Crystals with the diamond structure: calculated density and lattice parameter a

This table records the calculated density and lattice parameter a for 15 crystals with the diamond structure. All calculations were done with RPBE in VASP.

```
crystal,density (g/cm³),a (Å)
Pd,6.93,5.888
As,4.20,6.186
Ir,14.57,5.596
Zr,4.67,6.378
Li,0.44,5.945
Zn,4.03,5.994
Nb,5.87,5.947
Cu,5.21,5.452
Mg,0.96,6.963
Ag,5.51,6.384
Pt,13.13,5.823
Hg,7.25,7.164
Al,1.58,6.094
Au,10.66,6.260
Sb,4.56,7.077
```

- Comparing the lattice parameter a with the density gave no clear pattern for the crystals in the table.
- The lattice parameter a ranged from 5.452 Å for Cu to 7.164 Å for Hg, so these two crystals had the smallest and the largest lattice parameter a in the set.
- Although their lattice parameter a was almost equal, at 5.888 Å for Pd and 5.945 Å for Li, the density differed clearly, with 6.93 g/cm³ for Pd and 0.44 g/cm³ for Li.